Below you will find 6 point defects in crystals that contain sulfur with their substitution energy, maximum atomic spin moment and gap between filled and empty levels, all of them computed with r2SCAN+rVV10 in VASP 6.6.1.

\begin{tabular}{lrrrrr}
\hline
crystal & crystal structure & defect & substitution energy (eV) & max. spin moment of an atom (μB) & gap between filled and empty levels (eV) \\
\hline
PdGeS3 & C2/m & Bi-doped, cell of 30 atoms & 1.71 & 0.2 & 0.27 \\
SnS2 & P6\_3mc & Li-doped, cell of 24 atoms & 2.73 & 0.3 & 0.00 \\
Sb2S3 & Pnma & Ni-doped, cell of 40 atoms & 0.90 & 0.7 & 0.34 \\
Mo2Te2SeS & P3m1 & Fe-doped, cell of 24 atoms & 1.78 & 2.6 & 0.00 \\
HfS2 & CdI2 type & Mn-doped, cell of 27 atoms & 3.66 & 3.2 & 0.73 \\
MnPS3 & C2/m & Co-doped, cell of 30 atoms & 1.54 & 4.4 & 0.83 \\
\hline
\end{tabular}

On the whole, the maximum atomic spin moment tends to be larger where the gap between filled and empty levels is larger. This does not hold for Bi-doped PdGeS3 and Fe-doped Mo2Te2SeS. Although Bi-doped PdGeS3 has a larger gap between filled and empty levels, 0.27 eV against 0.00 eV, its maximum atomic spin moment of 0.2 μB is smaller than the 2.6 μB of Fe-doped Mo2Te2SeS. The defects are neutral, and their energies are for atoms exchanged with the pure elements.